The band gap, basal-plane lattice thermal conductivity at 300 K and formation energy in this table rest on calculations with r2SCAN in VASP and cover 6 crystals that contain beryllium.

```
crystal   structure  band gap (eV)  basal-plane lattice thermal conductivity at 300 K (W/(m K))  formation energy (eV/atom)
Zn2BeS3         R3m            3.4                                                         19.2                      -1.021
ZnBeHgS3       P3m1            1.3                                                          3.1                      -0.699
NaBeP      P6_3/mmc            1.8                                                         22.3                      -0.593
NaBeAs     P6_3/mmc            1.7                                                         17.3                      -0.542
LiBeSb       P6_3mc            1.1                                                          8.6                      -0.336
NaBeBi     P6_3/mmc            1.1                                                          7.7                      -0.109
```

Of all entries, NaBeBi has the highest formation energy (-0.109 eV/atom) and Zn2BeS3 the lowest formation energy (-1.021 eV/atom). The formation energy and the band gap mostly run in opposite directions: a higher formation energy usually comes with a smaller band gap.

Compared with ZnBeHgS3, NaBeP has a higher formation energy (-0.593 eV/atom against -0.699 eV/atom) and still a band gap that is larger (1.8 eV against 1.3 eV). A mean formation energy of -0.415 eV/atom holds for the 3 crystals that contain sodium, against -0.685 eV/atom for the rest.